This table covers 8 lanthanum-doped crystals that contain oxygen. For each crystal it gives the distance to the site's neighbours and substitution energy. The values come from calculations with SevenNet-l3i5, run in SevenNet.

```
crystal    crystal structure                                                              defect  mean distance to neighbours (Å)  substitution energy (eV)
HfNb3O6                  R-3                                          La-doped, cell of 40 atoms                            2.362                      0.82
Y2O3                    Ia-3                                          La-doped, cell of 40 atoms                            2.414                      0.43
MgZn2O3               Cmc2_1                                          La-doped, cell of 24 atoms                            2.278                      0.19
ScTaO4                  C2/c                                          La-doped, cell of 24 atoms                            2.448                      0.01
CaH2CClO3               C2/m                                          La-doped, cell of 32 atoms                            2.565                     -0.96
Ba4Ta2O9              P6_3/m                                          La-doped, cell of 30 atoms                            2.397                     -1.08
GdO              zinc blende                                          La-doped, cell of 32 atoms                            2.776                     -1.19
BaTiO3                   R3m  La-doped, −1% biaxial strain in the (0001) plane, cell of 35 atoms                            2.788                     -1.35
```

- The substitution energy ranges from -1.35 eV for La-doped BaTiO3 to 0.82 eV for La-doped HfNb3O6.
- As a rule, a higher substitution energy goes with a smaller distance to the site's neighbours in this table.
- Compare La-doped ScTaO4 with La-doped Ba4Ta2O9. The substitution energy is higher for La-doped ScTaO4 (0.01 eV against -1.08 eV). The distance to the site's neighbours is larger for La-doped ScTaO4 (2.448 Å against 2.397 Å). This runs against the tendency.

The defects are neutral. Their energies are for atoms exchanged with the pure elements.